# Maximum shift of a host atom, outward shift of the neighbours, defect formation energy and density of states near the Fermi level of zirconium vacancies

Below are the maximum shift of a host atom, outward shift of the neighbours, defect formation energy and density of states near the Fermi level for 9 zirconium vacancies. All values were calculated with r2SCAN using VASP.

```
crystal   crystal structure                        defect  max. shift of a host atom (Å)  mean outward shift of neighbours (Å)  defect formation energy (eV)  DOS within 0.4 eV of the Fermi level (states/eV per atom)
Zr3TiC4               Pm-3m  Zr vacancy, cell of 31 atoms                            0.1                                  0.08                          9.46                                                        0.2
Zr4HfN5                I4/m  Zr vacancy, cell of 29 atoms                            0.1                                  0.09                          2.19                                                        0.2
ZrZn2           cubic Laves  Zr vacancy, cell of 23 atoms                            0.2                                 −0.02                          1.57                                                        0.7
Zr6AlSn                Pm-3  Zr vacancy, cell of 31 atoms                            0.3                                 −0.01                          1.87                                                        1.1
Zr2AlC             P6_3/mmc  Zr vacancy, cell of 31 atoms                            0.2                                  0.15                          5.83                                                        0.5
Zr3N2                  R-3c  Zr vacancy, cell of 29 atoms                            0.2                                  0.16                          1.41                                                        0.5
Zr2Hf3N5               R-3m  Zr vacancy, cell of 29 atoms                            0.1                                  0.06                          2.14                                                        0.3
ZrSi2                  Cmcm  Zr vacancy, cell of 29 atoms                            0.2                                 −0.11                          2.05                                                        0.2
MgZrInC               P-6m2  Zr vacancy, cell of 31 atoms                            0.2                                  0.13                          5.72                                                        0.4
```

In most cases, a crystal with a larger maximum shift of a host atom also has a higher density of states near the Fermi level. Compare the Zr vacancy in ZrSi2 with the Zr vacancy in Zr2Hf3N5. The maximum shift of a host atom of the Zr vacancy in ZrSi2 is larger (0.2 Å against 0.1 Å), while its density of states near the Fermi level is lower (0.2 states/eV per atom against 0.3 states/eV per atom).

Here the defects are treated as neutral, with their energies given for exchange of atoms with the pure elements.